Crystals that contain fluorine: calculated electronic permittivity, birefringence and band gap

Calculations with VASP 6.6.1 at the PBE+D3(BJ) level yielded the electronic permittivity, birefringence and band gap reported below for 13 crystals that contain fluorine.

```
crystal	electronic relative permittivity	birefringence, extraordinary less ordinary index	band gap (eV)
MgB2F8 (P-3m1)	1.80	0.0000	8.20
CsF (CsCl type)	2.60	0.0000	6.09
TaF5 (I4/m)	2.34	-0.0085	5.00
RbZnF3 (cubic perovskite)	2.49	0.0000	3.70
GeF4 (I4/mmm)	2.31	-0.0350	3.70
AsF5 (I4/m)	2.16	0.0914	3.68
RbCdF3 (cubic perovskite)	2.40	0.0000	3.16
SnF4 (I4/mmm)	2.45	-0.0032	3.10
TiF4 (I4/mmm)	2.92	0.0263	2.94
BiAsF10 (P4/m)	2.40	0.0762	2.25
BiF5 (I4/m)	2.68	0.0513	1.92
NaAsNF (R3m)	5.45	-0.6862	1.53
LiAsNF (R3m)	5.30	-0.7213	1.46
```

The highest electronic permittivity in the table is found for NaAsNF, at 5.45, and the lowest for MgB2F8, at 1.80. The band gap tends to decrease as the electronic permittivity increases, so that crystals whose electronic permittivity is higher mostly show a smaller band gap. Not all pairs follow the trend. For CsF, the electronic permittivity is higher than for AsF5 (2.60 against 2.16), while the band gap of CsF (6.09 eV) is larger than that of AsF5 (3.68 eV). Another case of this kind is RbZnF3, whose electronic permittivity of 2.49 exceeds the 2.40 of RbCdF3, yet whose band gap of 3.70 eV is larger than the corresponding 3.16 eV. For the 4 crystals that contain arsenic, the mean electronic permittivity amounts to 3.83, whereas the other crystals have a mean of 2.44.

The band gaps obtained with PBE+D3(BJ) are, as a rule, smaller than those found by measurement.